### Table of point defects in crystals that contain oxygen with their maximum atomic spin moment and gap between filled and empty levels

For 17 point defects in crystals that contain oxygen, the table gives maximum atomic spin moment and gap between filled and empty levels. Everything in it was computed with PBE0 in the unnamed code. The atomic positions and cells were relaxed with PBEsol first, and the calculations here were run on those structures.

| crystal | crystal structure | defect | max. spin moment of an atom (μB) | gap between filled and empty levels (eV) |
|---|---|---|---|---|
| AlGaO3 | Cm | Pb-doped, cell of 30 atoms | 0.164 | 1.5 |
| MgTiGeO5 | Amm2 | Cu-doped, cell of 48 atoms | 0.745 | 4.4 |
| ZnSiO3 | C2/m | O interstitial, cell of 31 atoms | 1.278 | 2.9 |
| YNbO4 | P2/c | H interstitial, cell of 25 atoms | 0.371 | 1.7 |
| HfTiO4 | P2/c | 25% Bi | 0.141 | 1.7 |
| Li2CrO4 | Cmcm | O vacancy (2-fold site), cell of 27 atoms | 1.388 | 1.8 |
| Al2O3 | C2/m | Al vacancy (6-fold site), cell of 29 atoms | 0.640 | 1.4 |
| SrHfTiPbO6 | I-4 | V-doped, cell of 40 atoms | 0.827 | 0.0 |
| Mg3Zn2O5 | R-3m | Mg vacancy (site 1 of 2), cell of 39 atoms | 0.248 | 0.0 |
| MgZn5O6 | P3m1 | Ag-doped, cell of 36 atoms | 0.280 | 0.0 |
| Si2GeSnO8 | C2 | Sb-doped, cell of 48 atoms | 0.207 | 2.7 |
| LaLuY2O6 | Pm | Hf-doped, cell of 30 atoms | 0.064 | 1.6 |
| Mg4ZnO5 | C2/m | Cu-doped, cell of 50 atoms | 0.757 | 4.2 |
| Li2VAlO4 | Pmmn | V-on-Li antisite, cell of 32 atoms | 1.770 | 1.8 |
| Al4SnO8 | C2/m | Al vacancy (4-fold site), cell of 25 atoms | 0.590 | 0.8 |
| CeSO | P3m1 | O vacancy (site 2 of 3), cell of 35 atoms | 0.841 | 0.8 |
| V2Mn2O7 | C2/m | P-doped, cell of 33 atoms | 3.979 | 1.3 |

The maximum atomic spin moment ranges from 0.064 μB for Hf-doped LaLuY2O6 up to 3.979 μB for P-doped V2Mn2O7. There's no clear trend linking the maximum atomic spin moment to the gap between filled and empty levels among these crystals.